### Computed transverse speed of sound and formation energy of crystals that contain scandium

The table lists 6 crystals that contain scandium with their transverse speed of sound and formation energy. We calculated these values with LDA, using SIESTA 5.4.2.

```
crystal	structure	transverse speed of sound (km/s)	formation energy (eV/atom)
YSc2GaN4	P4/mmm	4.985	-1.904
Sc2Te3	R-3m	2.043	-1.236
ScRu	CsCl type	2.801	-0.562
LiSc2Co	Heusler	2.690	-0.201
Sc3AlN	Pm-3m	5.182	-1.402
YScN2	P4/mmm	5.264	-2.394
```

We observe an inverse trend between the transverse speed of sound and the formation energy. Exceptions may occur. The trend does not hold for ScRu and Sc2Te3. ScRu has a transverse speed of sound of 2.801 km/s, which is higher than the 2.043 km/s of Sc2Te3. Its formation energy of −0.562 eV/atom is still higher than the −1.236 eV/atom of Sc2Te3. The transverse speed of sound barely separates Sc3AlN (5.182 km/s) from YScN2 (5.264 km/s). The formation energy does, with −1.402 eV/atom against −2.394 eV/atom. At −0.201 eV/atom, LiSc2Co shows the highest formation energy of the set. YScN2 shows the lowest, with −2.394 eV/atom.